**Mean nearest-neighbour distance, density of states near the Fermi level and density across crystals of space group P-6m2**

Table entries give the mean nearest-neighbour distance, density of states near the Fermi level and density for 12 crystals of space group P-6m2. These values come from r2SCAN+rVV10 calculations carried out in VASP.

| crystal | mean nearest-neighbour distance (Å) | DOS within 0.2 eV of the Fermi level (states/eV per atom) | density (g/cm³) |
|---|---|---|---|
| Al2IN | 2.40 | 0.15 | 3.9 |
| ZrMoTe4 | 2.82 | 0.21 | 6.8 |
| Sc2AlBi3 | 2.99 | 0.28 | 7.6 |
| CaZnGeSb2 | 2.78 | 0.30 | 4.9 |
| Ag3Pd | 2.83 | 0.33 | 10.9 |
| TaInSe2 | 2.68 | 0.37 | 8.0 |
| TaWS4 | 2.44 | 0.37 | 7.3 |
| TaMoSe4 | 2.56 | 0.40 | 7.6 |
| Al2B2SbN3 | 2.14 | 0.42 | 3.5 |
| NbMoS4 | 2.44 | 0.42 | 4.6 |
| NbMoSe4 | 2.57 | 0.44 | 6.5 |
| Sc2TlBi3 | 3.03 | 0.67 | 8.5 |

The mean nearest-neighbour distance ranges from 2.14 Å for Al2B2SbN3 to 3.03 Å for Sc2TlBi3. The density and the mean nearest-neighbour distance tend to increase together. The tendency does not hold for TaWS4 and CaZnGeSb2: TaWS4 has the higher density, 7.3 g/cm³ against 4.9 g/cm³, but a smaller mean nearest-neighbour distance, 2.44 Å against 2.78 Å.